Formation energy and Fermi velocity: results for crystals that contain nickel

For 18 crystals that contain nickel, we calculated formation energy and Fermi velocity with PBE in Quantum ESPRESSO 7.5. The results are in the table.

```
crystal    structure  formation energy (eV/atom)  mean Fermi velocity (×10⁵ m/s)
Ni3Si     Cu3Au type                       −0.47                             1.6
AlFeNiAg       F-43m                        0.00                             3.7
AlCdNiCu       F-43m                        0.03                             8.3
NiRuGe2       P4/mmm                       −0.11                             3.9
NiPt          P4/nmm                       −0.03                             2.8
NiGe       CsCl type                       −0.08                             6.3
MnGaNiAg        P4mm                       −0.04                             3.6
NiCuIr          P3m1                        0.06                             2.9
NiCu            C2/m                        0.03                             2.4
Ni2AsI         P-6m2                        0.02                             3.7
TiNiSi2       P4/mmm                       −0.50                             4.2
MnZnNiSn        P4mm                        0.04                             4.1
FeCoNi2      Heusler                        0.11                             1.9
Mn3Ni     Cu3Au type                        0.04                             2.8
GaNiCuPt       F-43m                       −0.33                             5.3
Mn2CdNi       P4/mmm                        0.12                             3.7
TiAl2Ni      Heusler                       −0.32                             2.3
MnCoNiRu        Pmmm                        0.07                             2.5
```

In this set, the Fermi velocity does not follow the formation energy in any clear way. Of all crystals here, Mn2CdNi has the highest formation energy (0.12 eV/atom) and TiNiSi2 the lowest formation energy (−0.50 eV/atom).